### Density and mean nearest-neighbour distance for a set of crystals of space group C222

Below are 13 crystals of space group C222 with their density and mean nearest-neighbour distance. The values come from LDA calculations run in VASP. The mean atomic mass comes from the formula alone, not from the calculations.

| crystal | density (g/cm³) | mean nearest-neighbour distance (Å) | mean atomic mass (u) |
|---|---|---|---|
| Al5InP6 | 2.893 | 2.369 | 36 |
| Ti8CN3 | 4.933 | 2.031 | 36 |
| Nb3VO8 | 5.763 | 1.949 | 38 |
| ZrHfTi2O8 | 5.505 | 1.964 | 41 |
| Al8Cu3Ru | 4.861 | 2.500 | 42 |
| HfTi3Si8 | 5.372 | 2.522 | 46 |
| Zr3HfO8 | 5.797 | 2.046 | 48 |
| NbMo2Si6 | 6.217 | 2.531 | 50 |
| Nb8C3N3 | 8.218 | 2.142 | 59 |
| Mg3Cu3Ag2 | 6.770 | 2.654 | 60 |
| SrLa3Si8 | 4.835 | 2.581 | 61 |
| W2MoGe6 | 11.316 | 2.624 | 100 |
| CdHg2Se3 | 7.446 | 2.619 | 125 |

- The mean nearest-neighbour distance is largest for Mg3Cu3Ag2, at 2.654 Å, and smallest for Nb3VO8, at 1.949 Å.
- There is a broad trend in the table. A larger mean nearest-neighbour distance tends to go with a higher mean atomic mass, though not in every case.
- HfTi3Si8 and Nb8C3N3 go against this. Although HfTi3Si8 has the larger mean nearest-neighbour distance of the two (2.522 Å and 2.142 Å), its mean atomic mass of 46 u is lower than the 59 u of Nb8C3N3.
- Likewise, Al5InP6 has a larger mean nearest-neighbour distance than ZrHfTi2O8 (2.369 Å against 1.964 Å), while its mean atomic mass is lower (36 u against 41 u).